Results for films that contain platinum: mean nearest-neighbour distance, work function and density of states near the Fermi level

The table lists the mean nearest-neighbour distance, work function and density of states near the Fermi level of 8 films that contain platinum. All values come from calculations with PBE in VASP 6.6.1.

\begin{tabular}{lrrrrr}
\hline
crystal & crystal structure & film & mean nearest-neighbour distance (Å) & work function (eV) & DOS within 0.2 eV of the Fermi level (states/eV per atom) \\
\hline
PtIrSi2(010) & Pmc2\_1 & 6.1 Å & 2.34 & 3.81 & 0.44 \\
AlPt2Ge3(100) & – & 12 Å, Al at the surface & 2.48 & 4.29 & 0.53 \\
NiPtSn2(010) & Pnnm & 10.6 Å & 2.64 & 4.31 & 0.52 \\
Co2Ni2PdPt(001) & – & 13 Å, Pd at the surface & 2.52 & 4.72 & 1.28 \\
AgPt(10-10) & R-3m & 6.5 Å & 2.74 & 4.99 & 0.62 \\
Pd3Pt2(100) & C2/m & 4.0 Å & 2.69 & 5.11 & 1.86 \\
Pt2Mo(001) & Immm & 16.7 Å & 2.73 & 5.40 & 0.82 \\
AuPt(10-10) & R-3m & 5.8 Å & 2.74 & 5.49 & 1.04 \\
\hline
\end{tabular}

A higher density of states near the Fermi level generally goes along with a larger work function in this table, although the trend is not strict. Co2Ni2PdPt(001) runs against this trend. Its density of states near the Fermi level is higher than that of Pt2Mo(001) (1.28 states/eV per atom against 0.82 states/eV per atom), yet its work function is smaller (4.72 eV against 5.40 eV).